# Longitudinal speed of sound, Young's modulus, lattice thermal conductivity at 300 K and elastic constant C13 for a set of crystals that contain sulfur

The table lists the longitudinal speed of sound, Young's modulus, lattice thermal conductivity at 300 K and elastic constant C13 of 9 crystals that contain sulfur, calculated with PET-OMat-S+D3(BJ) in UPET.

| crystal | longitudinal speed of sound (km/s) | Young's modulus (GPa) | lattice thermal conductivity at 300 K (W/(m K)) | C13 (GPa) |
|---|---|---|---|---|
| Zn2BeS3 (P3m1) | 5.992 | 100 | 22.27 | 47.26 |
| Zn3BeSeS3 (R3m) | 5.484 | 97 | 17.38 | 44.32 |
| Zn3TeS2 (P3m1) | 4.516 | 71 | 7.93 | 37.67 |
| Zn3CdSeS3 (R3m) | 4.712 | 71 | 10.71 | 41.78 |
| Zn2HgS3 (R3m) | 4.319 | 69 | 2.33 | 46.69 |
| Zn3HgSeS3 (R3m) | 4.295 | 68 | 3.44 | 41.55 |
| Zn2TeS (P3m1) | 4.194 | 60 | 7.25 | 33.64 |
| LiGeBS4 (I-4) | 5.237 | 59 | 7.73 | 40.50 |
| ZnAgPS4 (I-4) | 3.973 | 38 | 1.82 | 37.12 |

The highest elastic constant C13 in the table is that of Zn2BeS3, 47.26 GPa, and the lowest is that of Zn2TeS, 33.64 GPa. For most crystals in the table, a higher Young's modulus corresponds to a higher elastic constant C13.

Zn3TeS2 has a higher Young's modulus than Zn3HgSeS3 (71 GPa against 68 GPa), but its elastic constant C13 is lower (37.67 GPa against 41.55 GPa). Zn2TeS and LiGeBS4 have nearly the same Young's modulus (60 GPa and 59 GPa) but clearly different elastic constants C13 (33.64 GPa and 40.50 GPa).